## Table of distance to the site's neighbours and change in volume per atom for silver-doped crystals that contain platinum

Calculations with EAM in LAMMPS gave distance to the site's neighbours and change in volume per atom for 17 silver-doped crystals that contain platinum, as tabulated below.

| crystal | crystal structure | defect | mean distance to neighbours (Å) | change in volume (%) |
|---|---|---|---|---|
| FeNi6Pt | P4/mmm | Ag-doped, cell of 32 atoms | 2.57 | 1.39 |
| Al2Pt | I4/mmm | Ag-doped, +1% biaxial strain in the (001) plane, cell of 24 atoms | 2.61 | 1.16 |
| FeCoNiPt | Pmmm | Ag-doped, cell of 32 atoms | 2.64 | 1.82 |
| Al4CuPt | P4/mmm | Ag-doped, cell of 24 atoms | 2.64 | 2.14 |
| Fe6PdPt | P4/mmm | Ag-doped, cell of 32 atoms | 2.65 | 1.69 |
| CuPt | R-3m | Ag-doped, cell of 32 atoms | 2.66 | 0.63 |
| Al4CuPt3 | R3 | Ag-doped, cell of 32 atoms | 2.69 | 1.18 |
| AlPt | P2_13 | Ag-doped, cell of 32 atoms | 2.69 | 0.54 |
| FePt3 | P4/mmm | Ag-doped, cell of 32 atoms | 2.72 | 0.15 |
| MgPd2Pt5 | I4/mmm | Ag-doped, cell of 32 atoms | 2.77 | 0.16 |
| Pt | fcc | Ag-doped, cell of 27 atoms | 2.79 | -0.02 |
| CuPt7 | Fm-3m | Ag-doped, cell of 32 atoms | 2.79 | 0.97 |
| AuPt3 | Cmmm | Ag-doped, cell of 32 atoms | 2.80 | -0.38 |
| Ti2PdPt9 | P4/mmm | Ag-doped, cell of 24 atoms | 2.81 | 0.20 |
| TiPt3 | Cu3Au type | Ag-doped, cell of 32 atoms | 2.82 | 0.16 |
| PtMo3 | Pm-3n | Ag-doped, cell of 32 atoms | 2.83 | 0.35 |
| TiPt | Pmma | Ag-doped, cell of 32 atoms | 2.87 | 0.42 |

Ag-doped TiPt has the largest distance to the site's neighbours, 2.87 Å, and Ag-doped FeNi6Pt the smallest, 2.57 Å. Change in volume per atom generally runs against distance to the site's neighbours: crystals whose distance to the site's neighbours is larger mostly have a smaller change in volume per atom. Compare Ag-doped TiPt and Ag-doped Pt: Ag-doped TiPt has the larger distance to the site's neighbours (2.87 Å, 2.79 Å), yet its change in volume per atom of 0.42 % is larger than that of Ag-doped Pt, -0.02 %.